### Computed distance to the site's neighbours and change in volume per atom for point defects in crystals that contain oxygen

Each of the 10 point defects in crystals that contain oxygen below appears with its distance to the site's neighbours and change in volume per atom. The values come from calculations with PBE in CP2K.

```
crystal	crystal structure	defect	mean distance to neighbours (Å)	change in volume (%)
CdO	wurtzite	Al-doped, cell of 36 atoms	1.824	-2.580
ZnAl4SnO8	C2/m	6.25% N	1.938	-1.167
Ir3RuO8	C2/m	6.25% N	1.940	-0.048
KNbO3	Amm2	25% W, −1% biaxial strain in the (100) plane	1.942	-0.713
Ba2TiTaO6	P4/mmm	8.33% N	1.974	0.315
GeO2	P4_2/mnm	12.5% F, −1.6% biaxial strain in the (001) plane	2.085	5.333
ScAlCu2O4	P2/m	12.5% Cd	2.156	1.966
Mg2Zn3O5	I-4m2	20% F	2.200	6.541
Cd4SiSnO8	F-43m	25% In	2.301	1.356
LaCuSO	P4/nmm	12.5% As	2.453	1.217
```

A larger distance to the site's neighbours usually goes with a larger change in volume per atom, although the trend is not strict. LaCuSO with 12.5% As and GeO2 with 12.5% F run against this trend: LaCuSO with 12.5% As has the larger distance to the site's neighbours (2.453 Å against 2.085 Å), yet its change in volume per atom is smaller, 1.217 % against 5.333 %. Mg2Zn3O5 with 20% F has the largest change in volume per atom in the table, 6.541 %, and Al-doped CdO the smallest, −2.580 %.